Mean nearest-neighbour distance and density of crystals of space group R3m, computed values

The table below lists the mean nearest-neighbour distance and density of 10 crystals of space group R3m, all calculated with PBEsol in VASP 6.6.1.

| crystal | mean nearest-neighbour distance (Å) | density (g/cm³) |
|---|---|---|
| LiAlS2 | 2.228 | 2.09 |
| SrCaNF | 2.496 | 3.97 |
| VGa3O7 | 1.799 | 4.70 |
| GeSnPCl | 2.729 | 4.73 |
| Al2In3Sb4N | 2.554 | 5.25 |
| AlB3Sb3As | 2.249 | 5.35 |
| GdGa3B3 | 1.965 | 5.60 |
| TiCrNi2Sb2 | 2.508 | 7.60 |
| HgSnBi2 | 2.886 | 8.13 |
| Ba3LaTa3O12 | 2.089 | 8.15 |

The values give no clear sign that the mean nearest-neighbour distance depends on the density here. At one end of the range stands Ba3LaTa3O12, whose density of 8.15 g/cm³ is the highest in the table, and at the other end LiAlS2, with 2.09 g/cm³.

Some of the crystals considered here exist only on paper, and calculations of this kind cannot tell whether all of them can be made.